# Calculated outward shift of the neighbours and maximum shift of a host atom of selenium vacancies

The table covers 9 selenium vacancies. Each row gives outward shift of the neighbours and maximum shift of a host atom as calculated with PET-MAD-S 1.6+D3(BJ), using UPET.

```
crystal      crystal structure                                                                                defect  mean outward shift of neighbours (Å)  max. shift of a host atom (Å)
MoSeS                    P-6m2                                                          Se vacancy, cell of 23 atoms                                  0.01                            0.0
WMoSe4                   P-6m2                                            Se vacancy (next to 3 W), cell of 23 atoms                                 −0.07                            0.1
Mo4TeSe4S3                  Cm                                            Se vacancy (site 4 of 4), cell of 23 atoms                                  0.05                            0.1
BiSb3Te3Se3                R3m                                            Se vacancy (site 2 of 3), cell of 29 atoms                                 −0.05                            0.1
Sb2Te2Se                    Cm                                            Se vacancy (site 2 of 3), cell of 29 atoms                                  0.00                            0.2
Ga4Se3S                   P3m1  Se vacancy (site 2 of 3), −2.4% biaxial strain in the (0001) plane, cell of 31 atoms                                 −0.26                            0.3
Al4TeSe2S                 P3m1                                            Se vacancy (site 1 of 2), cell of 31 atoms                                 −0.27                            0.3
Ga2TeSe                   P3m1                                            Se vacancy (site 3 of 4), cell of 47 atoms                                 −0.22                            0.5
Hg2TeSe                    R3m                                                          Se vacancy, cell of 27 atoms                                 −0.18                            2.4
```

As a rule, though not a strict one, a crystal with a larger outward shift of the neighbours has a smaller maximum shift of a host atom. Compare the Se vacancy in Hg2TeSe with the Se vacancy in Al4TeSe2S. The outward shift of the neighbours is −0.18 Å for the Se vacancy in Hg2TeSe and −0.27 Å for the Se vacancy in Al4TeSe2S. The maximum shift of a host atom is 2.4 Å and 0.3 Å. So the Se vacancy in Hg2TeSe has the larger outward shift of the neighbours and yet the larger maximum shift of a host atom. Another exception comes from the Se vacancy in Sb2Te2Se and the Se vacancy in WMoSe4. The outward shift of the neighbours of the Se vacancy in Sb2Te2Se is larger, at 0.00 Å compared with −0.07 Å for the Se vacancy in WMoSe4, but the Se vacancy in Sb2Te2Se still shows a maximum shift of a host atom of 0.2 Å, which is larger than the 0.1 Å of the Se vacancy in WMoSe4. Of all the crystals here, the Se vacancy in Hg2TeSe comes out with the largest maximum shift of a host atom (2.4 Å), while the Se vacancy in MoSeS has the smallest (0.0 Å).